### Computed mean nearest-neighbour distance, density and band gap of crystals with the cubic perovskite structure

The table lists the mean nearest-neighbour distance, density and band gap of 18 crystals with the cubic perovskite structure, calculated with PW91 in GPAW 26.7.0.

| crystal | mean nearest-neighbour distance (Å) | density (g/cm³) | band gap (eV) |
|---|---|---|---|
| HfPbO3 | 2.25 | 9.981 | 2.38 |
| SnPbO3 | 2.22 | 8.950 | 1.18 |
| PbTiO3 | 2.15 | 8.075 | 1.64 |
| SrHfO3 | 2.25 | 7.294 | 3.73 |
| LaAlO3 | 2.07 | 6.398 | 3.51 |
| SrSnO3 | 2.22 | 6.146 | 1.13 |
| BaZrO3 | 2.28 | 6.117 | 3.16 |
| BaTiO3 | 2.18 | 5.941 | 1.74 |
| CsCdF3 | 2.46 | 5.382 | 3.25 |
| BaAgF3 | 2.47 | 5.256 | 0.25 |
| CsCdH3 | 2.34 | 5.135 | 0.00 |
| BaLiF3 | 2.19 | 5.065 | 6.64 |
| SrTiO3 | 2.13 | 4.989 | 1.84 |
| CaMoO3 | 2.14 | 4.970 | 0.00 |
| KNbO3 | 2.17 | 4.623 | 1.53 |
| CsCdBr3 | 3.03 | 4.584 | 0.66 |
| CsPbBr3 | 3.25 | 4.460 | 1.72 |
| KZnF3 | 2.22 | 3.883 | 3.73 |

The highest density in the table was found for HfPbO3, at 9.981 g/cm³, and the lowest for KZnF3, at 3.883 g/cm³. The density and the mean nearest-neighbour distance did not follow each other in any evident way. Grouping the crystals showed a mean density of 7.866 g/cm³ for the 4 that contain lead, against 5.413 g/cm³ for all others. Despite a similar density, 4.623 g/cm³ for KNbO3 and 4.584 g/cm³ for CsCdBr3, their mean nearest-neighbour distance differed markedly, at 2.17 Å and 3.03 Å.